The maximum zone-centre phonon frequency without LO shift and volume per atom in this table belong to 14 crystals of three elements and result from calculations with MACE-MPA-0 in MACE 0.3.16. You do not need a calculation for the mean atomic mass, since the formula already gives it.

| crystal | structure | max. phonon at Γ, no LO shift (cm⁻¹) | mean atomic mass (u) | volume per atom (Å³) |
|---|---|---|---|---|
| CoAuB2 | Amm2 | 698.2 | 69.38 | 10.09 |
| MnCdO3 | I4/mcm | 515.9 | 43.07 | 10.90 |
| Nb3MoN4 | Pm-3m | 361.2 | 53.84 | 10.96 |
| Co2NiCu | R3m | 253.9 | 60.03 | 11.21 |
| Nb2MoSi6 | C222 | 396.2 | 50.03 | 14.27 |
| TiSnO3 | I4/m | 762.4 | 42.91 | 15.00 |
| La3TiO6 | Pm | 452.4 | 56.06 | 15.41 |
| LaY2N3 | P-3m1 | 512.3 | 59.79 | 16.03 |
| AlCu2Sn3 | Fmm2 | 149.6 | 85.03 | 19.89 |
| TaWSb2 | P-6m2 | 193.4 | 152.08 | 20.32 |
| LuAlS3 | C2/m | 437.4 | 59.63 | 21.00 |
| In3Cu3Sb2 | Pmm2 | 182.7 | 97.33 | 22.93 |
| Si5Ge5Sn2 | Pm | 378.9 | 61.75 | 23.91 |
| GaInAs2 | P3m1 | 236.7 | 83.60 | 26.86 |

In general, a higher mean atomic mass goes with a lower maximum zone-centre phonon frequency without LO shift in this table. CoAuB2 and Nb3MoN4 go against the tendency. The mean atomic mass of CoAuB2 is higher (69.38 u, compared with 53.84 u), and still its maximum zone-centre phonon frequency without LO shift is higher: 698.2 cm⁻¹ compared with 361.2 cm⁻¹.

LaY2N3 likewise departs from the pattern when you set it beside Nb2MoSi6. Its mean atomic mass is higher (59.79 u versus 50.03 u), but its maximum zone-centre phonon frequency without LO shift is higher, with 512.3 cm⁻¹ against 396.2 cm⁻¹. The maximum zone-centre phonon frequency without LO shift is highest for TiSnO3, at 762.4 cm⁻¹, and lowest for AlCu2Sn3, at 149.6 cm⁻¹.